### Band gaps for crystals of space group P2

Calculations with PBEsol0 in VASP 6.6.1 provided the band gaps for the 7 crystals of space group P2 in the following table. Structural relaxation preceded the calculations and was done with PBE. The column of mean atomic mass derives from the chemical formula rather than from the calculations.

| crystal | mean atomic mass (u) | band gap (eV) |
|---|---|---|
| HfSiO4 | 45.10 | 7.13 |
| Sc2TaNbO8 | 40.98 | 5.92 |
| SnSiO4 | 35.13 | 5.14 |
| ZrSiO4 | 30.55 | 7.21 |
| Zr2TiSi3O12 | 28.14 | 6.61 |
| SiGeO4 | 27.45 | 6.77 |
| TiSiO4 | 23.32 | 6.34 |

Among these crystals, the largest band gap belongs to ZrSiO4, at 7.21 eV, and the smallest to SnSiO4, at 5.14 eV. The mean atomic mass and the band gap show no clear relation in this table. Down one group of the periodic table, the band gap does not change in one direction throughout: TiSiO4 6.34 eV, ZrSiO4 7.21 eV, HfSiO4 7.13 eV.